The following table gives calculated values of band gap, volume per atom and density for 10 crystals of space group P1. All calculations used PBEsol and were run in VASP 6.6.1.

| crystal | band gap (eV) | volume per atom (Å³) | density (g/cm³) |
|---|---|---|---|
| Zn4Cd8Te4Se3S5 | 0.633 | 26.513 | 5.40 |
| La3Y3TaNbSe14 | 0.646 | 25.367 | 6.14 |
| Zn2Cd3TeSeS3 | 0.780 | 24.629 | 5.20 |
| K3Ba2NaSn2O8 | 1.559 | 16.986 | 4.77 |
| TaNbN | 0.000 | 13.148 | 12.12 |
| SiGe2CN4O2 | 3.626 | 11.055 | 4.11 |
| Al5Ga3N8 | 3.261 | 10.799 | 4.38 |
| LiMg2Ag3C4O12 | 1.712 | 10.685 | 4.37 |
| Sc2Al2GaInN6 | 1.967 | 10.254 | 5.57 |
| BPO4 | 5.446 | 10.042 | 2.92 |

At one end of the volume per atom range stands Zn4Cd8Te4Se3S5 with 26.513 Å³. At the other end stands BPO4 with 10.042 Å³. In general, the larger the volume per atom, the smaller the band gap, although the trend is not strict. An exception: La3Y3TaNbSe14 has a larger volume per atom than TaNbN (25.367 Å³ and 13.148 Å³), but the band gap of La3Y3TaNbSe14, 0.646 eV, is larger than that of TaNbN, 0.000 eV. With PBEsol, calculated band gaps usually come out smaller than measured values.